**Notes on mean nearest-neighbour distance and surface energy of films with (111) faces**

Below are the mean nearest-neighbour distance and surface energy for 13 films with (111) faces. All values are my own calculations, done with PET-MAD-S 1.6 in UPET.

| crystal | crystal structure | film | mean nearest-neighbour distance (Å) | surface energy (J/m²) |
|---|---|---|---|---|
| Cr(111) | bcc | 11.4 Å | 2.33 | 3.866 |
| LiCd(111) | Fd-3m | 3.9 Å | 2.73 | 0.559 |
| HgPt3(111) | Cu3Au type | 6.9 Å | 2.79 | 1.212 |
| Mg3Bi(111) | Cu3Au type | 7.9 Å | 3.21 | 0.492 |
| Ir3Mo(111) | Cu3Au type | 8.9 Å | 2.60 | 2.580 |
| LuPd3(111) | Cu3Au type | 4.6 Å | 2.77 | 1.527 |
| SrF2(111) | fluorite | 6.6 Å | 2.47 | 0.449 |
| InAg3(111) | Cu3Au type | 9.6 Å | 2.94 | 0.714 |
| Cu2O(111) | Pn-3m | 7.3 Å | 1.83 | 0.996 |
| Mo(111) | bcc | 5.4 Å | 2.51 | 3.150 |
| ZnAl3(111) | Cu3Au type | 11.6 Å | 2.81 | 0.901 |
| CdF2(111) | fluorite | 15.9 Å | 2.33 | 0.505 |
| CaF2(111) | fluorite | 15.9 Å | 2.34 | 0.502 |

The mean nearest-neighbour distance ranges from 1.83 Å for Cu2O(111) to 3.21 Å for Mg3Bi(111). There is no clear tendency linking mean nearest-neighbour distance and surface energy among these entries.